Listed here are 6 sheets that contain selenium with their work function, density of states near the Fermi level and mean nearest-neighbour distance. The values were calculated with vdW-DF-cx, using SIESTA 5.4.2.

| crystal | form | work function (eV) | DOS within 0.2 eV of the Fermi level (states/eV per atom) | mean nearest-neighbour distance (Å) |
|---|---|---|---|---|
| ZrTeSe | single layer | 4.895 | 0.320 | 2.759 |
| HfTaSe4 | 2 layers | 5.033 | 0.384 | 2.627 |
| VPt2Se6 | single layer | 5.346 | 0.595 | 2.539 |
| VMoSe4 | single layer | 5.509 | 0.549 | 2.517 |
| NbMoSe4 | 2 layers | 5.623 | 0.649 | 2.570 |
| HfMoSe4 | single layer | 5.753 | 0.556 | 2.600 |

The density of states near the Fermi level is highest for NbMoSe4 and lowest for ZrTeSe, the two values being 0.649 states/eV per atom and 0.320 states/eV per atom. There is a general tendency for the work function to be larger in crystals with a higher density of states near the Fermi level. One exception is VPt2Se6: its density of states near the Fermi level of 0.595 states/eV per atom is higher than the 0.549 states/eV per atom of VMoSe4, but its work function, 5.346 eV, is smaller than that of VMoSe4, 5.509 eV. A mean density of states near the Fermi level of 0.585 states/eV per atom is found for the 3 crystals that contain molybdenum, and one of 0.433 states/eV per atom for the remainder.